Table of mean nearest-neighbour distance and Debye temperature, calculated with PET-MAD-S 1.6 in UPET, covering 9 crystals of space group Cmmm.

```
crystal	mean nearest-neighbour distance (Å)	elastic Debye temperature (K)
Cd2SnF6	2.367	299.0
Sc5InN6	2.232	785.4
RbKSr2Cl6	2.959	207.8
InWO4	1.976	469.1
HfTaMo4	2.750	361.3
TiNbAl6	2.705	634.3
YSc5N6	2.224	832.5
WMoS2O2	2.132	496.2
ZnPb3Te4	3.099	165.0
```

The largest mean nearest-neighbour distance in the table is that of ZnPb3Te4 (3.099 Å), the smallest that of InWO4 (1.976 Å). There is a general tendency here for a higher Debye temperature to go with a smaller mean nearest-neighbour distance. Against the trend, Sc5InN6 has a mean nearest-neighbour distance of 2.232 Å, larger than the 1.976 Å of InWO4, even though its Debye temperature of 785.4 K is higher than the 469.1 K of InWO4.